Results for crystals of space group R-3m: maximum atomic spin moment and density

For 10 crystals of space group R-3m, the maximum atomic spin moment and density were calculated with PBE, using VASP, and are summarised in the table.

| crystal | max. spin moment of an atom (μB) | density (g/cm³) |
|---|---|---|
| GdYP2 | 6.8 | 5.5 |
| Fe5NiO8 | 3.8 | 5.1 |
| MgFeO2 | 3.6 | 4.8 |
| Mn3Co3S8 | 2.9 | 4.6 |
| Co2Ni3O5 | 2.5 | 6.7 |
| TaCrC2 | 1.9 | 10.6 |
| MnMo3 | 1.5 | 9.6 |
| MnNi | 0.5 | 8.7 |
| Ti4CrC5 | 0.3 | 5.2 |
| Mg6CuS7 | 0.3 | 3.0 |

No clear relation between the density and the maximum atomic spin moment is found in this table. Nearly equal values of the density are found for Fe5NiO8 and Ti4CrC5 (5.1 g/cm³, 5.2 g/cm³), but the maximum atomic spin moment is clearly different (3.8 μB against 0.3 μB).